Crystals that contain tin: mean nearest-neighbour distance, density of states near the Fermi level and Fermi velocity from calculation

This table reports the mean nearest-neighbour distance, density of states near the Fermi level and Fermi velocity of 10 crystals that contain tin, calculated with PW91 using SIESTA 5.4.2. Unlike the other columns, the mean atomic mass comes from the formula alone, not from the calculations.

| crystal | mean nearest-neighbour distance (Å) | DOS within 0.2 eV of the Fermi level (states/eV per atom) | mean atomic mass (u) | mean Fermi velocity (×10⁵ m/s) |
|---|---|---|---|---|
| SnC (rock salt) | 2.44 | 0.50 | 65.36 | 6.75 |
| LiPd2Sn (Heusler) | 2.76 | 0.40 | 84.62 | 8.68 |
| CuPd2Sn (P-6m2) | 2.65 | 0.39 | 98.77 | 6.50 |
| Ni2AuSn (P-6m2) | 2.54 | 0.57 | 108.27 | 4.32 |
| Co2AuSn (P-6m2) | 2.49 | 1.19 | 108.39 | 2.44 |
| Cu2AuSn (P-6m2) | 2.55 | 0.41 | 110.69 | 9.53 |
| MgCdAuSn (F-43m) | 3.05 | 0.47 | 113.10 | 10.57 |
| IrSn2 (fluorite) | 2.80 | 0.47 | 143.21 | 7.20 |
| IrSn (NiAs type) | 2.73 | 0.42 | 155.47 | 7.04 |
| PtSn (NiAs type) | 2.77 | 0.40 | 156.90 | 9.11 |

Crystals with a higher Fermi velocity tend to have a larger mean nearest-neighbour distance as well. This does not hold for Cu2AuSn compared with IrSn2. With a higher Fermi velocity, 9.53 ×10⁵ m/s versus 7.20 ×10⁵ m/s, Cu2AuSn nonetheless has a smaller mean nearest-neighbour distance, 2.55 Å versus 2.80 Å. Likewise, SnC shows the higher Fermi velocity when compared with Ni2AuSn (6.75 ×10⁵ m/s and 4.32 ×10⁵ m/s, respectively), but its mean nearest-neighbour distance is smaller (2.44 Å against 2.54 Å). Among these crystals, MgCdAuSn has the largest mean nearest-neighbour distance, 3.05 Å, and SnC the smallest mean nearest-neighbour distance, 2.44 Å.